## Data brief: gap between filled and empty levels and maximum atomic spin moment of point defects in crystals that contain oxygen

Calculations with LDA in CP2K gave the gap between filled and empty levels and maximum atomic spin moment of 13 point defects in crystals that contain oxygen, which are listed in the table. The geometries came from an earlier relaxation with r2SCAN.

| crystal | crystal structure | defect | gap between filled and empty levels (eV) | max. spin moment of an atom (μB) |
|---|---|---|---|---|
| TiO2 | Pnma | 6.25% Sb | 0.000 | 0.2 |
| K2CO3 | C2/c | 12.5% B | 0.068 | 0.3 |
| PbSb2S3O3 | Cm | Sb vacancy, cell of 26 atoms | 0.130 | 0.4 |
| Mg2Zn2CdO5 | Cm | Zn vacancy (site 1 of 2), cell of 29 atoms | 0.000 | 0.4 |
| Sc2AlInO6 | R3 | Pb-doped, cell of 40 atoms | 0.174 | 0.4 |
| ZrO2 | P2_1/c | Ca-doped, cell of 24 atoms | 0.237 | 0.5 |
| ScGa2InO6 | R3 | Ga vacancy (site 2 of 2), cell of 39 atoms | 0.203 | 0.6 |
| Mg5ZnO6 | C2/m | 10% Cu | 0.182 | 0.6 |
| CdH2O2 | – | N-doped, sheet, cell of 35 atoms | 0.000 | 0.7 |
| PbTiO3 | P4mm | C-doped, cell of 30 atoms | 0.177 | 1.2 |
| GeNi2O4 | spinel | Cl-doped, cell of 56 atoms | 0.000 | 1.5 |
| CrGaO3 | R3c | Ga-on-Cr antisite, cell of 40 atoms | 1.351 | 3.0 |
| MnHO2 | P2_1/c | Cl-doped, cell of 32 atoms | 0.000 | 4.4 |

No clear relation between the gap between filled and empty levels and the maximum atomic spin moment appeared in this table.